**Computed density and volume per atom for crystals of space group Fdd2**

Calculated with r2SCAN in GPAW 26.7.0, the density and volume per atom of 7 crystals of space group Fdd2 are collected in the table below. The column of mean atomic mass needs no calculation, since it follows from the formula.

| crystal | density (g/cm³) | mean atomic mass (u) | volume per atom (Å³) |
|---|---|---|---|
| Ca3P4 | 2.6 | 34.88 | 22.46 |
| TiAlSi | 3.7 | 34.31 | 15.22 |
| Ba3P4 | 4.1 | 76.56 | 30.66 |
| TiAlAs | 5.3 | 49.92 | 15.72 |
| MoSiGe | 7.6 | 65.55 | 14.23 |
| TaNb2P3 | 8.0 | 76.61 | 15.90 |
| WSiGe | 11.0 | 94.85 | 14.26 |

Of all entries, WSiGe shows the highest density and Ca3P4 the lowest, with 11.0 g/cm³ and 2.6 g/cm³ respectively. Taken over the whole table, a higher mean atomic mass is mostly found together with a higher density.

With a density of 3.7 g/cm³, TiAlSi exceeds Ca3P4 (2.6 g/cm³) in this respect, yet the mean atomic mass of TiAlSi, 34.31 u, is lower than that of Ca3P4, 34.88 u. More room per atom explains the result. With a volume per atom of 22.46 Å³ against 15.22 Å³ for TiAlSi, Ca3P4 is less dense even though its atoms are heavier.